## Bulk modulus and band gap for a set of crystals that contain bismuth

We calculate the bulk modulus and band gap of 8 crystals that contain bismuth. We use LDA and run the calculations in the unnamed code. The table below shows the results.

```
crystal    structure  bulk modulus (GPa)  band gap (eV)
LuAl2BiO6     P4/mmm               225.3            2.5
GaBi            R-3m                55.4            0.0
LiBiSO        P4/nmm                79.4            1.5
PbBiClO2        Cmcm                62.4            1.9
GaBi       NiAs type                58.6            0.0
In4Bi3Sb       P-43m                40.9            0.0
LaAl2BiO6     P4/mmm               220.3            3.1
BiPS4            I-4                37.2            0.8
```

The mean band gap is 2.2 eV for the 4 crystals that contain oxygen and 0.2 eV for all others. As a rule, a larger band gap comes with a higher bulk modulus. The rule is a tendency, not a law. GaBi (R-3m) has a band gap of 0.0 eV and a bulk modulus of 55.4 GPa. BiPS4 has a larger band gap, 0.8 eV. Its bulk modulus, 37.2 GPa, is nonetheless lower. This pair goes against the trend. Expect the band gaps from LDA to be smaller than measured ones, as they usually are.